# Band gaps for a set of crystals of space group P6_3mc

Calculated values of the band gaps follow for 14 crystals of space group P6_3mc. The method is r2SCAN, and the program is the unnamed code. The geometries come from an earlier relaxation with PBE. The mean atomic mass requires no calculation beyond the formula.

| crystal | mean atomic mass (u) | band gap (eV) |
|---|---|---|
| MgCu6O4 | 43 | 0.000 |
| ZnS | 49 | 2.579 |
| Ga2InN3 | 49 | 0.795 |
| ScNbInC | 66 | 0.000 |
| Na6MgO4 | 21 | 2.658 |
| TiNbAlC | 45 | 0.000 |
| ScGa2N3 | 38 | 2.473 |
| YAuGe | 120 | 0.000 |
| WSiC2 | 59 | 0.000 |
| SiSnC2 | 43 | 1.395 |
| SiC | 20 | 2.140 |
| MgAg6O4 | 67 | 0.000 |
| Li6MgO4 | 12 | 5.010 |
| AlGa2N3 | 35 | 2.774 |

The band gap tends to fall as the mean atomic mass rises. Compare ZnS with MgCu6O4: the mean atomic mass is 49 u and 43 u, so ZnS has the higher mean atomic mass. The band gap of ZnS (2.579 eV) is nevertheless larger than that of MgCu6O4 (0.000 eV).